Calculated values only: minimum direct gaps of 17 crystals of space group P3m1, obtained with GPAW 26.7.0 at the WC level. Structures used here were first relaxed at the PBEsol level. No calculation lies behind the mean atomic mass. It is fixed by the composition in the formula.

```
crystal     mean atomic mass (u)  minimum direct gap (eV)
SiC3                       16.03                    3.498
ScAlN2                     24.99                    3.181
Al2GaN3                    27.62                    3.038
Si7SnC8                    25.71                    2.406
Al2AsP                     39.96                    2.013
Mg4TeSe3                   57.72                    1.589
Zn6SeS5                    52.63                    1.513
Zn4SeS3                    54.58                    1.491
AlGa3P4                    45.01                    1.488
AlInP2                     50.94                    1.329
ZnPb2Se3                  119.45                    1.242
Be2HgS3                    52.47                    1.050
AlIn2As2P                  72.91                    0.441
Mg3HgTe2S2                 74.10                    0.402
Zn5CdTe5Se                 96.36                    0.389
InAlSb2                    96.33                    0.307
MgZn4Cd3O8                 46.94                    0.302
```

A larger minimum direct gap tends to come with a lower mean atomic mass in this set. Not every pair fits. ZnPb2Se3 has 1.242 eV for the minimum direct gap and MgZn4Cd3O8 has 0.302 eV, but the mean atomic mass of ZnPb2Se3 (119.45 u) is higher than that of MgZn4Cd3O8 (46.94 u). Mean minimum direct gap: 0.692 eV for the 3 crystals that contain indium, 1.686 eV for all others.